The 7 crystals of space group R-3 that contain oxygen in the table are listed with their lattice parameter a and minimum direct gap. These were obtained from calculations with WC in Quantum ESPRESSO. The mean atomic mass is not a calculated result. It follows from the formula.

| crystal | a (Å) | minimum direct gap (eV) | mean atomic mass (u) |
|---|---|---|---|
| TaNbAg2O6 | 5.481 | 1.5 | 59 |
| Na2TaNbO6 | 5.509 | 2.3 | 42 |
| Li2MoGeO6 | 5.024 | 2.6 | 28 |
| AlInO3 | 5.109 | 2.8 | 38 |
| ScInO3 | 5.411 | 3.4 | 42 |
| La2AlInO6 | 5.645 | 4.3 | 52 |
| La2ScAlO6 | 5.562 | 4.5 | 45 |

The largest lattice parameter a belongs to La2AlInO6 (5.645 Å), the smallest lattice parameter a to Li2MoGeO6 (5.024 Å). A larger lattice parameter a generally goes with a higher mean atomic mass. Compare La2ScAlO6 with TaNbAg2O6: the lattice parameter a is 5.562 Å and 5.481 Å, so La2ScAlO6 has the larger lattice parameter a. The mean atomic mass of La2ScAlO6 (45 u) is nevertheless lower than that of TaNbAg2O6 (59 u).

Calculations of this kind do not show whether all of these crystals can be made. Some of them exist only on paper.